### Computed maximum atomic spin moment and gap between filled and empty levels of point defects in crystals that contain silicon

Calculations with LDA, run in CP2K 2026.2, gave the maximum atomic spin moment and gap between filled and empty levels of 8 point defects in crystals that contain silicon, which are listed in the table. The geometries came from an earlier relaxation with PBEsol.

```
crystal  crystal structure                                      defect  max. spin moment of an atom (μB)  gap between filled and empty levels (eV)
SiO2                Pna2_1                                    12.5% Sb                               0.5                                     0.609
Si2GeN4             P2_1/m                   C-doped, cell of 28 atoms                               0.7                                     0.407
SiGeS4                 I-4                  Cl-doped, cell of 30 atoms                               0.4                                     0.275
Si3N4               P6_3/m                                     6.25% C                               0.7                                     0.256
Si5SnC6               P3m1  Si vacancy (site 3 of 5), cell of 47 atoms                               0.0                                     0.000
Ge2SiN4                 Cc                  In-doped, cell of 28 atoms                               0.2                                     0.000
ZrSiO4               F-43m                  Ga-doped, cell of 24 atoms                               0.1                                     0.000
Si2GeO6                 C2                                      25% Al                               0.3                                     0.000
```

On the whole, the maximum atomic spin moment was larger where the gap between filled and empty levels was larger, although the tendency was not strict. Comparing SiO2 with 12.5% Sb with Si3N4 with 6.25% C went against the tendency: the gap between filled and empty levels of SiO2 with 12.5% Sb was larger (0.609 eV against 0.256 eV), yet its maximum atomic spin moment was smaller (0.5 μB against 0.7 μB).